Calculated volume per atom, density and band gap for crystals of three elements

Calculated values of volume per atom, density and band gap are given for 7 crystals of three elements. The calculations used PW91 in GPAW 26.7.0. With PW91, calculated band gaps are generally underestimated relative to measurement.

| crystal | structure | volume per atom (Å³) | density (g/cm³) | band gap (eV) |
|---|---|---|---|---|
| AlGaS3 | Cm | 19.6 | 3.266 | 1.15 |
| SrSnO3 | cubic perovskite | 13.7 | 6.146 | 1.13 |
| Cd2SeS | P3m1 | 27.6 | 5.045 | 0.65 |
| BaAgF3 | cubic perovskite | 19.1 | 5.256 | 0.25 |
| ZrTaGe2 | P4/mmm | 19.2 | 9.027 | 0.00 |
| TiMoN2 | P-3m1 | 9.9 | 7.213 | 0.00 |
| ZrTaSi2 | P4/mmm | 18.2 | 7.478 | 0.00 |

Compare AlGaS3 and SrSnO3: close in band gap (1.15 eV, 1.13 eV), they are well apart in density (3.266 g/cm³, 6.146 g/cm³). The band gap and the density broadly run in opposite directions: crystals with a larger band gap generally have a lower density. For SrSnO3 and Cd2SeS the order is different: SrSnO3 has the larger band gap (1.13 eV versus 0.65 eV), while its density (6.146 g/cm³) is higher than that of Cd2SeS (5.045 g/cm³).